I calculated surface energy and mean nearest-neighbour distance for 10 films with (001) faces with PET-OMAD-S, using UPET 0.3.1. The results are collected in the table below.

```
crystal       crystal structure    film  surface energy (J/m²)  mean nearest-neighbour distance (Å)
K3SbS4(001)               I-43m   7.7 Å                   0.23                                 2.64
MgO(001)              rock salt   8.4 Å                   0.98                                 2.10
CaSi(001)                  Cmcm   5.8 Å                   0.95                                 2.72
TiC(001)              rock salt  17.2 Å                   1.96                                 2.12
W(001)                      bcc   6.4 Å                   4.25                                 2.62
CuAu4(001)                 C2/m  11.7 Å                   1.00                                 2.66
CsBSe3(001)              P2_1/c   8.9 Å                   0.26                                 2.32
AlPt(001)                 P2_13   7.3 Å                   1.55                                 2.53
Li2Pt3B(001)             P4_332   8.4 Å                   1.66                                 2.24
TaNbW2(001)                C2/c   9.2 Å                   2.92                                 2.68
```

- Within this set, the surface energy does not follow the mean nearest-neighbour distance in any recognizable manner.
- The largest value of surface energy in this set, 4.25 J/m², is that of W(001). The smallest, 0.23 J/m², is that of K3SbS4(001).
- Although the mean nearest-neighbour distance of CuAu4(001) (2.66 Å) is close to that of TaNbW2(001) (2.68 Å), their surface energies differ clearly, at 1.00 J/m² and 2.92 J/m².